Calculated band gaps are given for 11 crystals with the antifluorite structure. The calculations were done with PBEsol+SOC in FLEUR. For the structures, an earlier relaxation with PBEsol was used. The mean atomic mass is not a result of the calculations. It follows from the formula.

| crystal | band gap (eV) | mean atomic mass (u) |
|---|---|---|
| Li2O | 4.860 | 10 |
| Li2S | 3.177 | 15 |
| Na2O | 1.956 | 21 |
| Na2S | 2.397 | 26 |
| Na2Se | 1.880 | 42 |
| Li2Te | 2.076 | 47 |
| Na2Te | 1.770 | 58 |
| Al2Pt | 0.000 | 83 |
| Al2Au | 0.000 | 84 |
| K2Pt | 1.006 | 91 |
| Ga2Pt | 0.000 | 112 |

No steady rise or fall in band gap is found down the group: Na2O 1.956 eV, Na2S 2.397 eV, Na2Se 1.880 eV, Na2Te 1.770 eV. Only one element is changed. A tendency is seen between band gap and mean atomic mass. Where the band gap is larger, the mean atomic mass is mostly lower. K2Pt is an exception. Its band gap is larger than that of Al2Pt (1.006 eV against 0.000 eV). Yet its mean atomic mass, 91 u, is higher than that of Al2Pt, 83 u. A mean band gap of 3.371 eV is obtained for the 3 crystals that contain lithium. The remaining crystals give 1.126 eV.